Density and volume per atom of crystals of two elements

Below, 7 crystals of two elements with their density and volume per atom, each value calculated at the TPSS level in ABACUS.

| crystal | structure | density (g/cm³) | volume per atom (Å³) |
|---|---|---|---|
| KCl | rock salt | 1.87 | 33.0 |
| ZnS | zinc blende | 3.97 | 20.4 |
| CdS | zinc blende | 4.56 | 26.3 |
| InP | zinc blende | 4.58 | 26.4 |
| ZnSe | zinc blende | 5.08 | 23.6 |
| NiO | rock salt | 6.70 | 9.3 |
| PbTe | rock salt | 8.00 | 34.8 |

Sorted by density, the volume per atom values are scattered without a clear pattern. The density follows from two numbers: the mean atomic mass and the volume per atom. Their ratio, in u per Å³, times 1.6605 gives g/cm³. Of all entries, PbTe has the highest density, at 8.00 g/cm³. KCl has the lowest, at 1.87 g/cm³.